For 10 crystals that contain aluminium, the effective electron mass, Poisson's ratio and Young's modulus were calculated with PBEsol, using Quantum ESPRESSO 7.5, and the results are collected in the table.

\begin{tabular}{lrrrr}
\hline
crystal & structure & electron mass (mₑ) & Poisson's ratio & Young's modulus (GPa) \\
\hline
LiAlC & half-Heusler & 0.26 & 0.112 & 312 \\
Y2ScAlO6 & P-6m2 & 0.88 & 0.305 & 201 \\
ScAlN2 & P-4m2 & 0.62 & 0.345 & 158 \\
Al2Ga2InP5 & I-4m2 & 0.29 & 0.268 & 114 \\
MgZnAl4S8 & F-43m & 0.41 & 0.302 & 104 \\
AlIn2AsP2 & Cm & 0.08 & 0.286 & 88 \\
Al3InSb2As2 & Pmm2 & 0.07 & 0.279 & 78 \\
InAlSb2 & P-4m2 & 0.04 & 0.283 & 63 \\
AlAgTe2 & P-4m2 & 0.09 & 0.355 & 44 \\
Cs2NaAlCl6 & Fm-3m & 0.43 & 0.256 & 34 \\
\hline
\end{tabular}

The highest Poisson's ratio in this set belongs to AlAgTe2 (0.355) and the lowest to LiAlC (0.112). Sorting by Poisson's ratio does not put the effective electron mass values into any recognisable order. Y2ScAlO6 and MgZnAl4S8 sit almost level in Poisson's ratio (0.305 and 0.302), while their effective electron mass values, 0.88 mₑ and 0.41 mₑ, are well apart.